The table lists surface energy and mean nearest-neighbour distance for 6 films with (001) faces. All values were calculated with PET-MAD-S 1.6 in UPET 0.3.1.

```
crystal	crystal structure	film	surface energy (J/m²)	mean nearest-neighbour distance (Å)
Mo(001)	bcc	9.5 Å	3.36	2.63
HfSn(001)	P2_13	8.4 Å	1.42	2.93
Ga2Cu(001)	P4/mmm	17.3 Å	1.04	2.54
ZnWO4(001)	P2/c	5.0 Å	0.71	1.80
NbS2(001)	I4_1/amd	4.8 Å	0.68	2.37
BaS(001)	rock salt	19.3 Å	0.38	3.16
```

The surface energy is highest for Mo(001) (3.36 J/m²). It is lowest for BaS(001) (0.38 J/m²). No clear link between the mean nearest-neighbour distance and the surface energy appears in these data.